Band gaps across a set of crystals that contain germanium

Using HSE06+D3(BJ) in VASP 6.6.1, band gaps were calculated for 7 crystals that contain germanium, and the table gives the results. All structures come from an earlier relaxation with PBEsol, a different method. The column of mean atomic mass follows from the formula alone.

\begin{tabular}{lrrr}
\hline
crystal & structure & band gap (eV) & mean atomic mass (u) \\
\hline
SiGeO4 & P6\_3mc & 5.96 & 27.5 \\
SiGeN2O & P2\_1 & 5.44 & 28.9 \\
Ge3N4 & P6\_3/m & 3.52 & 39.1 \\
GeSeS & Pc & 2.75 & 61.2 \\
GeSeS & C2 & 2.65 & 61.2 \\
Ge2Se3S & C2 & 2.43 & 69.0 \\
CaGeCS & Pmm2 & 1.04 & 39.2 \\
\hline
\end{tabular}

As a rule, a higher mean atomic mass goes with a smaller band gap in this table. Compare GeSeS (Pc) with CaGeCS: GeSeS (Pc) has the higher mean atomic mass, 61.2 u against 39.2 u, and still its band gap (2.75 eV) is larger than that of CaGeCS (1.04 eV). The 4 crystals that contain sulfur have a mean band gap of 2.22 eV, the others one of 4.97 eV.